## Results for point defects in crystals that contain sulfur, change in volume per atom and substitution energy

For 12 point defects in crystals that contain sulfur, change in volume per atom and substitution energy were computed with PBEsol, using VASP 6.6.1, and are collected below.

| crystal | crystal structure | defect | change in volume (%) | substitution energy (eV) |
|---|---|---|---|---|
| ZnS | R3m | Sb-doped, cell of 30 atoms | 2.937 | 3.195 |
| Zr2SN2 | P6_3/mmc | As-doped, cell of 30 atoms | 1.057 | 2.777 |
| Na4CaCS | P-6m2 | As-doped, cell of 28 atoms | 1.595 | 2.309 |
| Mg3Se2S | Imm2 | Al-doped, cell of 30 atoms | −0.965 | 2.023 |
| Ti4BS2N | P-3m1 | C-doped, cell of 32 atoms | 0.346 | 1.570 |
| Zn3Al2S6 | R3 | Ga-doped, cell of 33 atoms | 1.262 | 1.552 |
| MgCdSeS | R3m | Br-doped, cell of 28 atoms | 3.107 | 0.870 |
| CoSbS | P2_13 | P-doped, cell of 24 atoms | −0.030 | 0.723 |
| Zn3Cd3TeS5 | P3m1 | Al-doped, cell of 36 atoms | 1.318 | 0.533 |
| CdHg5SeS5 | P3m1 | Br-doped, cell of 36 atoms | 2.181 | −0.217 |
| Hg2SeS | P3m1 | Br-doped, cell of 36 atoms | 1.386 | −0.248 |
| Ba2Ag2CS | P-6m2 | N-doped, cell of 24 atoms | 2.765 | −2.152 |

Sb-doped ZnS has the highest substitution energy of the set, 3.195 eV, while the lowest substitution energy is that of N-doped Ba2Ag2CS, −2.152 eV. No clear relation between substitution energy and change in volume per atom shows up in this table.

Neutral defects throughout, and the energies assume atoms are exchanged with the pure elements.